The table lists the elastic constant C44, volume per atom, elastic constant C33 and bulk modulus of 11 crystals that contain aluminium, calculated with MACE-MPA-0+D3(BJ) in MACE. As with all such calculations, it remains open whether all of these crystals can be made. Several exist only on paper.

```
crystal,structure,C44 (GPa),volume per atom (Å³),C33 (GPa),bulk modulus (GPa)
Al2AsPO8,I-4,17,15.918,52,19
AlInTe2,P-6m2,9,32.833,27,24
Al4In4Te2Se3S3,P3m1,12,27.581,47,30
AlGaInSb3,P3m1,19,30.641,97,52
Al2SbAs,R3m,25,25.492,126,70
AlGaPN,P3m1,36,15.299,198,93
ScAlBi2O6,P-6m2,76,13.711,215,139
LuYAl2O6,P-3m1,143,11.510,286,178
AlN,wurtzite,106,10.419,237,178
SrZrAl2O6,P4/mmm,142,10.090,379,195
LaScAl2O6,P4/mmm,104,10.153,378,207
```

Broadly, a higher elastic constant C33 goes with a higher bulk modulus in this set. Al2AsPO8 runs against this trend: its elastic constant C33 is higher than that of AlInTe2 (52 GPa against 27 GPa), yet its bulk modulus, at 19 GPa, is lower than the 24 GPa of AlInTe2.